Minimum direct gaps across crystals of space group C2/m

The table below lists the minimum direct gaps of 10 crystals of space group C2/m, calculated with PBE+D3(BJ) in GPAW. All structures were first relaxed with PBE, and the properties were then calculated on those geometries. No calculation lies behind the mean atomic mass, which is determined by the composition given in the formula.

```
crystal,minimum direct gap (eV),mean atomic mass (u)
Sb4Te3Se3,0.225,110.7
AlInO3,2.296,38.0
Li6Br3N,2.464,29.5
MgGeO2,2.579,32.2
Mg6ZnCdO8,2.624,28.2
Li2AgBr3,2.793,60.2
AlGaO3,3.091,28.9
Si3GeO8,3.554,23.7
Mg5ZnO6,3.688,23.6
Al2O3,4.757,20.4
```

Sorting the table by minimum direct gap shows the mean atomic mass changing in the opposite direction in most cases, if not in all. Compare Li2AgBr3 with Li6Br3N. The former has the larger minimum direct gap, 2.793 eV against 2.464 eV, but its mean atomic mass is higher, 60.2 u against 29.5 u. The minimum direct gap ranges from 0.225 eV for Sb4Te3Se3 to 4.757 eV for Al2O3. A mean minimum direct gap of 3.227 eV is found for the 7 crystals that contain oxygen, compared with 1.827 eV for all other entries.